Overview of the calculated density and volume per atom of crystals that contain tin

The table collects the calculated density and volume per atom of 16 crystals that contain tin, obtained with PBE as implemented in VASP. Unlike the other quantities, the mean atomic mass was not calculated but derived from the formula.

| crystal | mean atomic mass (u) | density (g/cm³) | volume per atom (Å³) |
|---|---|---|---|
| W3Sn (Cu3Au type) | 167.6 | 16.25 | 17.12 |
| Sn2Bi2Te (P-3m1) | 156.6 | 7.93 | 32.80 |
| RuSn3 (R-3m) | 114.3 | 8.44 | 22.48 |
| Ag2Sn (antifluorite) | 111.5 | 7.90 | 23.42 |
| Ta3SnO4 (Pm-3m) | 90.7 | 12.03 | 12.52 |
| NbSnSe4 (F-43m) | 87.9 | 6.82 | 21.40 |
| Sn2PbO3 (Pmmn) | 82.1 | 6.92 | 19.69 |
| Sn2TeO2 (P-6m2) | 79.4 | 5.67 | 23.24 |
| Ti2Sn (Pn-3m) | 71.5 | 3.52 | 33.74 |
| Sn2TeO3 (P6mm) | 68.8 | 5.69 | 20.08 |
| Sn2TeO3 (P6/mmm) | 68.8 | 7.36 | 15.54 |
| SnP2 (P6_3/mmc) | 60.2 | 3.93 | 25.43 |
| Si2Sn (P-6m2) | 58.3 | 4.64 | 20.86 |
| Zn2SnO3 (P6/mmm) | 49.6 | 3.67 | 22.42 |
| TiSnS4 (P4/mmm) | 49.1 | 4.60 | 17.73 |
| MgSnO2 (C2/c) | 43.8 | 4.44 | 16.35 |

Crystals with a higher density tend to have a higher mean atomic mass as well. The tendency does not hold for Si2Sn and Ti2Sn. With a density of 4.64 g/cm³, Si2Sn exceeds Ti2Sn (3.52 g/cm³), but its mean atomic mass, 58.3 u, is lower than that of Ti2Sn, 71.5 u. Despite heavier atoms, Ti2Sn is the less dense of the two. The reason is the volume per atom, which is 33.74 Å³ for Ti2Sn and only 20.86 Å³ for Si2Sn. The highest density in the table is found for W3Sn (16.25 g/cm³), and the lowest density for Ti2Sn (3.52 g/cm³).